Calculations with rSCAN in Quantum ESPRESSO gave the effective hole mass, effective electron mass and minimum direct gap of the 6 crystals with the rock-salt structure shown below. The crystal structures were relaxed beforehand with r2SCAN. Mean atomic masses are taken from the formulas, not from the calculations.

<table>
<tr><th>crystal</th><th>hole mass (mₑ)</th><th>electron mass (mₑ)</th><th>mean atomic mass (u)</th><th>minimum direct gap (eV)</th></tr>
<tr><td>AgCl</td><td>0.72</td><td>0.3</td><td>71.66</td><td>3.5</td></tr>
<tr><td>KBr</td><td>1.37</td><td>0.4</td><td>59.50</td><td>4.9</td></tr>
<tr><td>NaBr</td><td>1.01</td><td>0.3</td><td>51.45</td><td>4.8</td></tr>
<tr><td>NaCl</td><td>1.31</td><td>0.4</td><td>29.22</td><td>5.9</td></tr>
<tr><td>CaO</td><td>0.87</td><td>0.6</td><td>28.04</td><td>4.6</td></tr>
<tr><td>LiCl</td><td>1.15</td><td>0.5</td><td>21.20</td><td>7.1</td></tr>
</table>

Where the mean atomic mass is higher, the effective electron mass is mostly smaller. An exception is KBr. With a higher mean atomic mass than NaBr (59.50 u and 51.45 u), it has the larger effective electron mass (0.4 mₑ and 0.3 mₑ).